Calculated volume per atom and elastic constant C12 of crystals with the rock-salt structure

We look at the volume per atom and elastic constant C12 of 10 crystals with the rock-salt structure. The numbers are calculated, not measured. The method is PET-OMAD-S, and the program is UPET 0.3.1.

```
crystal  volume per atom (Å³)  C12 (GPa)
TlI                    40.573       2.82
SrS                    26.592      18.60
ZnTe                   22.669      27.48
LuBi                   29.825      39.03
AgCl                   20.190      42.50
BaO                    20.913      42.67
TaGe                   17.528      49.77
ZnS                    15.795      56.36
SnC                    13.329      93.40
SiC                     8.223     122.39
```

Crystals with a higher elastic constant C12 mostly have a smaller volume per atom. This is a tendency, not a strict rule. An exception appears with LuBi and SrS. Of the two, LuBi has the higher elastic constant C12: 39.03 GPa versus 18.60 GPa. Its volume per atom, however, is larger: 29.825 Å³ versus 26.592 Å³. The range of the volume per atom runs from 8.223 Å³ for SiC to 40.573 Å³ for TlI.